A table of effective electron mass and band gap for crystals that contain arsenic

Each row of the table below is one of 10 crystals that contain arsenic. The columns give the effective electron mass and band gap, which we calculated with PBEsol in VASP 6.6.1.

| crystal | electron mass (mₑ) | band gap (eV) |
|---|---|---|
| Al2Ga5InAs8 (Cm) | 0.040 | 0.345 |
| Al2GaIn3As6 (P-4m2) | 0.031 | 0.352 |
| Al2GaIn3As4P2 (Pm) | 0.047 | 0.388 |
| Al5Sb4As (R3m) | 0.108 | 0.392 |
| AlGa2SbAs2 (C2) | 0.040 | 0.485 |
| Al2GaIn2As5 (Cm) | 0.043 | 0.543 |
| ZnAgAsO4 (I-4) | 0.327 | 0.731 |
| AlGa7As6P2 (Cm) | 0.059 | 0.785 |
| AlGa4InAs3P3 (P1) | 0.085 | 0.871 |
| Al8As5P3 (Pm) | 0.310 | 1.177 |

Of all the crystals, Al8As5P3 had the largest band gap (1.177 eV), while Al2Ga5InAs8 had the smallest (0.345 eV). When we sorted the crystals by effective electron mass, the band gap mostly rose along with it: where the effective electron mass was larger, the band gap was usually larger too. Not all crystals followed this. Compared with AlGa2SbAs2, Al2GaIn3As4P2 had a larger effective electron mass, 0.047 mₑ against 0.040 mₑ, and still a smaller band gap, 0.388 eV against 0.485 eV.